# Maximum atomic spin moment and maximum gap near the Fermi level of point defects in crystals that contain nitrogen

The table below holds the maximum atomic spin moment and maximum gap near the Fermi level for 10 point defects in crystals that contain nitrogen. All values are computed with r2SCAN+D3(BJ) in VASP 6.6.1. The geometries were relaxed with PBEsol in a separate step before I ran these calculations.

```
crystal   crystal structure                                       defect  max. spin moment of an atom (μB)  max. gap near the Fermi level (eV)
Si3N4                  P31c                    S-doped, cell of 28 atoms                              0.07                                 4.5
LiH2N                   I-4  Li vacancy (14-fold site), cell of 31 atoms                              0.21                                 3.3
Mg3H3N                Pm-3m                 Mg vacancy, cell of 55 atoms                              0.39                                 3.2
AlN                wurtzite                  N vacancy, cell of 35 atoms                              0.05                                 3.0
Ge2SiN4               I-42d                   Ga-doped, cell of 28 atoms                              0.09                                 2.9
Si2GeN4                  Pm   Ge vacancy (site 2 of 2), cell of 27 atoms                              0.75                                 2.6
Si3Ge3N8                 Pm   Si vacancy (site 1 of 3), cell of 27 atoms                              0.75                                 1.9
Si5GeN8                R-3m                    C-doped, cell of 28 atoms                              0.34                                 1.5
Na3NO3                 I4cm                                      8.33% F                              0.56                                 0.8
MgGeN2                 P3m1          Ge-on-Mg antisite, cell of 36 atoms                              0.00                                 0.6
```

I could not find a clear link between the maximum gap near the Fermi level and the maximum atomic spin moment in these data.